### Values of layer spacing, band gap and energy above the bulk for sheets that contain molybdenum

This table covers 12 sheets that contain molybdenum. For each crystal it gives layer spacing, band gap and energy above the bulk, as calculated with rev-vdW-DF2 in Quantum ESPRESSO.

| crystal | form | layer spacing (Å) | band gap (eV) | energy above the bulk (J/m²) |
|---|---|---|---|---|
| Mo4Se7S | 2 layers | 6.51 | 1.20 | 0.35 |
| Mo4Se5S3 | 2 layers | 6.46 | 1.21 | 0.36 |
| Mo2Se3S | 2 layers | 6.49 | 1.10 | 0.38 |
| NbMoS4 | 2 layers | 6.02 | 0.00 | 0.47 |
| MoBiN3 | 2 layers | 4.97 | 0.00 | 2.72 |
| MoSiH4N2 | 2 layers | 4.59 | 1.73 | 0.25 |
| WMoTeS3 | 2 layers | 6.61 | 0.39 | 0.43 |
| MoS2 | 3 layers | 6.19 | 1.08 | 0.39 |
| WMoSe2S2 | 2 layers | 6.40 | 0.86 | 0.42 |
| ReMoS4 | 2 layers | 6.17 | 0.00 | 0.43 |
| WMoS4 | 2 layers | 6.18 | 1.25 | 0.39 |
| Mo3TeSe5 | 2 layers | 6.67 | 1.11 | 0.36 |

Crystals with a larger band gap mostly have a lower energy above the bulk. The rule has exceptions. One exception is WMoS4. Its band gap of 1.25 eV exceeds the 1.11 eV of Mo3TeSe5. Its energy above the bulk, 0.39 J/m², is nevertheless higher than the 0.36 J/m² of Mo3TeSe5.